Values of elastic constant C13, elastic constant C44 and elastic constant C33 are given for 9 crystals of four elements. They were obtained from revPBE+D3(BJ) calculations run in CP2K.

| crystal | C13 (GPa) | C44 (GPa) | C33 (GPa) |
|---|---|---|---|
| Cd2HgSe2S (I-4m2) | 49.35 | 19 | 60.52 |
| CsLiBrCl (P4/nmm) | 4.29 | 5 | 33.82 |
| Zn2Cd3SeS4 (R3m) | 45.70 | 14 | 112.85 |
| Cd3Hg2SeS4 (R3m) | 43.02 | 10 | 82.98 |
| Si3Ge2PbC2 (P3m1) | 28.54 | 47 | 244.99 |
| Cd2HgTe2Se (I-4m2) | 40.87 | 16 | 51.00 |
| Si3Ge2SnC2 (P3m1) | 31.84 | 55 | 276.66 |
| Zn2Hg2SeS3 (P3m1) | 45.62 | 15 | 118.29 |
| Mg2GeSnO6 (R3) | 70.10 | 76 | 244.36 |

Crystals with a higher elastic constant C44 tend to have a higher elastic constant C33. The trend does not hold for Cd2HgSe2S relative to Zn2Cd3SeS4: elastic constant C44 19 GPa against 14 GPa, elastic constant C33 60.52 GPa against 112.85 GPa. The crystal with the higher elastic constant C44 thus has the lower elastic constant C33.